Computed values for films with (010) faces that contain phosphorus: mean nearest-neighbour distance and surface energy

Using SevenNet 0.13.0 with SevenNet-l3i5, the mean nearest-neighbour distance and surface energy were calculated for 7 films with (010) faces that contain phosphorus, and the results are gathered in the table.

<table>
<tr><th>crystal</th><th>crystal structure</th><th>film</th><th>mean nearest-neighbour distance (Å)</th><th>surface energy (J/m²)</th></tr>
<tr><td>AlInP2(010)</td><td>Pmc2_1</td><td>13.8 Å</td><td>2.44</td><td>0.7</td></tr>
<tr><td>TaNbAsP(010)</td><td>Pc</td><td>14.5 Å</td><td>2.52</td><td>1.5</td></tr>
<tr><td>Ga2InAsP2(010)</td><td>Cm</td><td>8.0 Å</td><td>2.41</td><td>0.6</td></tr>
<tr><td>Bi4PClO4(010)</td><td>C2/m</td><td>3.9 Å</td><td>2.27</td><td>0.3</td></tr>
<tr><td>ZrP2(010)</td><td>Pnma</td><td>5.2 Å</td><td>2.36</td><td>1.2</td></tr>
<tr><td>Nb6AsP5(010)</td><td>Imm2</td><td>5.0 Å</td><td>2.48</td><td>2.5</td></tr>
<tr><td>AlGaIn2P4(010)</td><td>Cm</td><td>10.1 Å</td><td>2.42</td><td>0.7</td></tr>
</table>

At one end of the range sits Nb6AsP5(010), with a surface energy of 2.5 J/m². At the other end is Bi4PClO4(010), with 0.3 J/m². Broadly, crystals with a larger mean nearest-neighbour distance also tend to have a higher surface energy. Still, there are departures from the trend, such as AlInP2(010) and ZrP2(010). Here AlInP2(010) has the larger mean nearest-neighbour distance, at 2.44 Å against 2.36 Å, while its surface energy is lower, at 0.7 J/m² against 1.2 J/m². Splitting the table helps here: the 3 crystals that contain arsenic average 1.5 J/m² in surface energy, the remaining ones 0.7 J/m².